# Crystals of space group R-3c that contain oxygen: calculated volume per atom, lattice parameter c and minimum direct gap

The table below lists the volume per atom, lattice parameter c and minimum direct gap of 8 crystals of space group R-3c that contain oxygen, all calculated with PBE+D3 in SIESTA.

```
crystal  volume per atom (Å³)  c (Å)  minimum direct gap (eV)
LaAlO3                 11.004  13.14                     3.91
GaBiO3                 12.078  13.30                     2.44
LaGaO3                 12.092  13.41                     3.44
LiBiO3                 12.582  14.39                     0.33
In2O3                  13.336  14.70                     0.94
LiNO3                   9.580  14.98                     3.22
CdCO3                  11.788  16.30                     3.76
NaNO3                  12.570  16.47                     3.10
```

LaAlO3 stands out with the largest minimum direct gap, 3.91 eV, whereas the smallest value, 0.33 eV, is found for LiBiO3. The minimum direct gap tends to run against the volume per atom, being smaller for most crystals whose volume per atom is larger. A counterexample is CdCO3, whose volume per atom (11.788 Å³) is larger than that of LiNO3 (9.580 Å³) but whose minimum direct gap (3.76 eV) is larger than the value for LiNO3 (3.22 eV). Although the volume per atom is almost identical for LiBiO3 (12.582 Å³) and NaNO3 (12.570 Å³), the minimum direct gap is 0.33 eV for the former and 3.10 eV for the latter.